## The band gap and electron affinity of films with (110) faces

For this exercise, the band gap and electron affinity of 8 films with (110) faces were calculated with PBE, using VASP 6.6.1, and collected in the table below.

```
crystal        crystal structure              film  band gap (eV)  electron affinity (eV)
Si(110)                     Ia-3  11.8 Å, H-capped           0.17                    4.20
Mg2Pb(110)          antifluorite             4.9 Å           0.26                    3.39
CaMgGe(110)         half-Heusler            19.2 Å           0.64                    3.02
AlAs(110)            zinc blende             8.0 Å           1.16                    4.20
TiO2(110)                 rutile             9.9 Å           1.35                    6.02
Na2Te(110)          antifluorite            12.9 Å           1.95                    2.68
CsTlBrCl(110)               P4mm             6.9 Å           3.65                    1.57
Cs3K2Cl5(110)             P4/mmm            11.5 Å           4.20                    1.15
```

Reading down the column, we found the largest electron affinity for TiO2(110) (6.02 eV) and the smallest electron affinity for Cs3K2Cl5(110) (1.15 eV). When the crystals were compared by electron affinity and by band gap, a larger electron affinity was mostly matched by a smaller band gap. For TiO2(110) compared with Mg2Pb(110), the tendency was reversed. The electron affinity was 6.02 eV against 3.39 eV, while the band gap was 1.35 eV against 0.26 eV, so TiO2(110) had the larger electron affinity and still the larger band gap.